The following table gives calculated values of density and volume per atom for 16 crystals of space group C2/m. All values were obtained with rVV10 in the unnamed code.

```
crystal,density (g/cm³),volume per atom (Å³)
H4C9SN2,1.70,10.53
SbSe2,5.44,28.46
H4SeC9N2,2.15,10.58
Bi4Te3S3,6.76,32.29
GeSnSb4Se8,5.62,27.65
CrPS3,3.07,19.36
GeSnSb4S8,4.49,24.70
HfSn2Se2S4,5.22,24.83
ZrSn2Se2S4,4.55,24.91
TiPtSe2S2,6.00,21.44
AlB3As4,3.95,18.89
BiAsTe3,6.66,33.25
TiPtS4,5.20,19.77
PtMoS4,5.98,19.41
Ti2TaSe6,6.10,22.69
CoH2O2,3.77,8.18
```

The table shows a broad tendency for the density to follow the volume per atom: where the volume per atom is larger, the density is usually higher too. ZrSn2Se2S4 departs from this trend. Its volume per atom is larger than that of PtMoS4 (24.91 Å³ against 19.41 Å³), yet its density is lower (4.55 g/cm³ against 5.98 g/cm³). Two quantities determine the density: the mean atomic mass and the volume per atom. The former divided by the latter, in u and Å³, and multiplied by 1.6605, gives the density in g/cm³. Separating out the 3 crystals that contain hydrogen gives a mean volume per atom of 9.76 Å³ for this group and 24.43 Å³ for the others.